For 14 point defects in crystals that contain tin, the change in volume per atom, substitution energy and density of states near the Fermi level were calculated with HSE06, using the unnamed plane-wave code. The results are given in the table below.

| crystal | crystal structure | defect | change in volume (%) | substitution energy (eV) | DOS within 0.4 eV of the Fermi level (states/eV per atom) |
|---|---|---|---|---|---|
| AuSn | NiAs type | Pt-doped, cell of 32 atoms | -0.7 | -1.04 | 0.291 |
| Mo3Sn | Pm-3n | Ga-doped, cell of 32 atoms | -1.1 | -0.95 | 0.447 |
| PtSn2 | fluorite | Al-doped, cell of 24 atoms | -1.9 | -0.74 | 0.277 |
| CuSn | NiAs type | Ni-doped, cell of 32 atoms | -1.0 | -0.63 | 0.249 |
| CuSn2Sb3 | Cc | Ga-doped, cell of 36 atoms | -1.4 | -0.25 | 0.150 |
| RhSn2 | I4/mcm | Ga-doped, cell of 24 atoms | -1.1 | -0.04 | 0.286 |
| InNi3Sn2 | P6/mmm | Ga-doped, cell of 36 atoms | -0.8 | 0.03 | 0.280 |
| Ti2Sn | P6_3/mmc | Hf-doped, cell of 36 atoms | 0.8 | 0.07 | 0.428 |
| Ir5Sn7 | I4mm | Ru-doped, cell of 36 atoms | -0.2 | 0.41 | 0.320 |
| In3Au4Sn3 | P3m1 | Cu-doped, cell of 30 atoms | -1.1 | 0.48 | 0.316 |
| NiCuPd4Sn2 | Pmmm | Ag-doped, cell of 32 atoms | 1.8 | 0.52 | 0.332 |
| CoSn2 | I4/mcm | Pb-doped, cell of 24 atoms | 0.9 | 0.65 | 0.328 |
| Cu3Sn | P6_3/mmc | Fe-doped, cell of 24 atoms | -2.1 | 0.81 | 0.239 |
| Ti5Sn3 | P6_3/mcm | Pb-doped, cell of 32 atoms | 0.4 | 0.84 | 0.514 |

The density of states near the Fermi level ranges from 0.150 states/eV per atom for Ga-doped CuSn2Sb3 to 0.514 states/eV per atom for Pb-doped Ti5Sn3. In most cases, a higher density of states near the Fermi level goes together with a larger change in volume per atom.

One exception: Ga-doped Mo3Sn has a higher density of states near the Fermi level than Pt-doped AuSn (0.447 states/eV per atom against 0.291 states/eV per atom), while the change in volume per atom of Ga-doped Mo3Sn is smaller (-1.1 % against -0.7 %). Of the crystals in the table, 4 contain copper. Their mean density of states near the Fermi level is 0.242 states/eV per atom, while the remaining crystals average 0.349 states/eV per atom. For these defects, which are neutral, the energies are based on exchanging atoms with the pure elements.